### Films that contain oxygen: ionisation energy, minimum direct gap and electron affinity

Calculations with AM05 in SIESTA give the ionisation energy, minimum direct gap and electron affinity of 14 films that contain oxygen, collected in the table below.

```
crystal        crystal structure                   film  ionisation energy (eV)  minimum direct gap (eV)  electron affinity (eV)
Cu2O(111)                  Pn-3m                  7.3 Å                     4.9                      0.7                    4.23
In2O3(0001)               P3_121                  4.9 Å                     6.5                      1.0                    5.46
ZnO(10-10)                     –  8 Å, O at the surface                     5.9                      1.2                    4.67
GeO2(0001)                P3_221                  5.7 Å                     8.1                      1.9                    6.18
RbLaO2(11-20)               R-3m                  5.6 Å                     2.3                      2.0                    0.36
AgAsO2(001)                   C2                 18.9 Å                     5.0                      2.5                    2.75
Ta2O5(010)                  Cmmm                  6.6 Å                     5.3                      2.8                    3.56
NaHO(110)                 P2_1/m                  9.4 Å                     4.1                      3.3                    0.84
YNbO4(001)                  P2/c                 10.5 Å                     6.9                      3.5                    3.55
LaLuO3(11-20)               P3m1                  3.7 Å                     4.3                      3.5                    0.90
SiO2(0001)                P3_121                 10.9 Å                     8.4                      3.8                    4.68
HfO2(110)               I4_1/amd                  5.7 Å                     6.6                      4.1                    2.51
RbReO4(001)               I4_1/a                  6.5 Å                     7.2                      4.3                    2.95
CsClO3(11-20)                R3m                  9.5 Å                     6.2                      4.9                    1.25
```

Looking at ionisation energy alone, SiO2(0001) leads with 8.4 eV, and RbLaO2(11-20) trails with 2.3 eV. By and large, the larger the electron affinity, the higher the ionisation energy. Cu2O(111) and HfO2(110) go against this tendency. Cu2O(111) has the larger electron affinity (4.23 eV against 2.51 eV), yet its ionisation energy is lower than that of HfO2(110): 4.9 eV compared with 6.6 eV. ZnO(10-10) and RbReO4(001) break the pattern too: ZnO(10-10) has the larger electron affinity of the two (4.67 eV against 2.95 eV), yet its ionisation energy of 5.9 eV is lower than the 7.2 eV of RbReO4(001). Although ZnO(10-10) and SiO2(0001) share nearly the same electron affinity (4.67 eV and 4.68 eV), they differ clearly in ionisation energy, with 5.9 eV and 8.4 eV.